The table that follows gathers 15 silicon-doped crystals together with their substitution energy and distance to the site's neighbours. The values are not measured but calculated, with LDA as implemented in the unnamed code.

\begin{tabular}{lrrrr}
\hline
crystal & crystal structure & defect & substitution energy (eV) & mean distance to neighbours (Å) \\
\hline
H4NF & P6\_3mc & Si-doped, cell of 36 atoms & 7.028 & 1.57 \\
YIn3N4 & Pm-3m & Si-doped, cell of 32 atoms & 4.696 & 2.55 \\
HfTa2C3 & Immm & Si-doped, −1.5\% biaxial strain in the (001) plane, cell of 30 atoms & 4.061 & 2.38 \\
ScAlGaInO6 & R3 & Si-doped, cell of 40 atoms & 2.625 & 1.82 \\
TaCr3CN3 & P3m1 & Si-doped, cell of 32 atoms & 2.536 & 2.29 \\
GaTeCl & – & Si-doped, sheet, cell of 36 atoms & 1.664 & 2.10 \\
Al3GaO6 & R3 & Si-doped, cell of 40 atoms & 1.550 & 1.83 \\
ZrHfAs3Se & Cmm2 & Si-doped, +3\% biaxial strain in the (110) plane, cell of 24 atoms & 1.404 & 2.83 \\
AlGa3P4 & P-43m & Si-doped, cell of 32 atoms & 1.279 & 2.27 \\
Ga3BSbP3 & Pmm2 & Si-doped, cell of 32 atoms & 0.392 & 2.24 \\
Sc2InN3 & P-3m1 & Si-doped, +3\% biaxial strain in the (0001) plane, cell of 24 atoms & 0.013 & 2.06 \\
InPS4 & I-4 & Si-doped, cell of 30 atoms & 0.013 & 2.11 \\
InGaZnO4 & R3m & Si-doped, cell of 28 atoms & -1.091 & 1.75 \\
Al2InBSb4 & R3m & Si-doped, cell of 32 atoms & -1.409 & 2.73 \\
InN & wurtzite & Si-doped, cell of 36 atoms & -2.312 & 1.79 \\
\hline
\end{tabular}

I have looked for a pattern linking substitution energy and distance to the site's neighbours in these data and found none that is clear. The 3 crystals that contain oxygen have a mean distance to the site's neighbours of 1.80 Å, the others one of 2.24 Å. No crystal in the table exceeds Si-doped ZrHfAs3Se in distance to the site's neighbours (2.83 Å), and none falls below Si-doped H4NF (1.57 Å). I treat all defects as neutral, and I give their energies for atoms exchanged with the pure elements.